Values of change in volume per atom and substitution energy for phosphorus-doped crystals

Each row holds one of 10 phosphorus-doped crystals. The columns give change in volume per atom and substitution energy. The values come from calculations with MACE-MPA-0 in MACE 0.3.16.

| crystal | crystal structure | defect | change in volume (%) | substitution energy (eV) |
|---|---|---|---|---|
| Sr2ZrTiO6 | I4/m | P-doped, cell of 40 atoms | 3.50 | 6.9 |
| ZrTi3N4 | Cmmm | P-doped, cell of 32 atoms | 2.79 | 2.0 |
| ScTaN2 | P6_3/mmc | P-doped, cell of 32 atoms | 2.69 | 3.6 |
| TaSiC2 | P3m1 | P-doped, cell of 48 atoms | 1.82 | 0.7 |
| SiC | P6_3mc | P-doped, +1.2% biaxial strain in the (0001) plane, cell of 32 atoms | −0.12 | 1.3 |
| Si | C2/m | P-doped, cell of 32 atoms | −0.55 | 0.0 |
| Si3Ge7 | R3m | P-doped, cell of 30 atoms | −0.61 | 0.0 |
| BeTe | zinc blende | P-doped, cell of 54 atoms | −0.85 | 0.4 |
| Si3Ge2 | C2/m | P-doped, cell of 30 atoms | −0.87 | −0.1 |
| Si4Ge3C | P-43m | P-doped, cell of 32 atoms | −1.09 | −0.8 |

A higher substitution energy mostly goes with a larger change in volume per atom. This is a tendency, not a strict rule. One exception is P-doped BeTe. Its substitution energy of 0.4 eV exceeds the 0.0 eV of P-doped Si. Its change in volume per atom, −0.85 %, is nevertheless smaller than the −0.55 % of P-doped Si. Of the crystals in the table, P-doped Sr2ZrTiO6 has the largest change in volume per atom, at 3.50 %. The smallest change in volume per atom belongs to P-doped Si4Ge3C, at −1.09 %. Averaged over the 6 crystals that contain silicon, the change in volume per atom is −0.24 %. Averaged over the others, it is 2.03 %.

The energies are for neutral defects. Exchange of atoms is with the pure elements.